# Computed values of mean nearest-neighbour distances for crystals of four elements

For 10 crystals of four elements, the mean nearest-neighbour distances were calculated with PBE using the unnamed code. The results are collected in the following table. Unlike the other columns, the mean atomic mass is not obtained from the calculations but from the composition.

```
crystal       structure  mean nearest-neighbour distance (Å)  mean atomic mass (u)
Ni3Pd2Ir3Si4         Pm                                2.342                    90
MnFe2Co7Pt2        Pmm2                                2.513                    81
BaSrZr2O6          Cmmm                                2.238                    50
Cu2HgSnS4         I-42m                                2.379                    72
MgGeSnO5           Amm2                                1.958                    37
ZrNb2V2N5          Imm2                                2.107                    45
YGaIn2N4         I4/mmm                                2.181                    56
NaCa2Nb3O10      P4/mmm                                2.070                    34
BaMnPbSb           Imm2                                3.076                   130
AlCuSiSe4          Ama2                                2.334                    62
```

In most cases, a crystal with a higher mean atomic mass also has a larger mean nearest-neighbour distance. Ni3Pd2Ir3Si4 and MnFe2Co7Pt2 run against this tendency. Ni3Pd2Ir3Si4 has the higher mean atomic mass of the two (90 u against 81 u), yet its mean nearest-neighbour distance is smaller (2.342 Å against 2.513 Å). BaMnPbSb shows the largest mean nearest-neighbour distance, 3.076 Å, whereas MgGeSnO5 shows the smallest, 1.958 Å.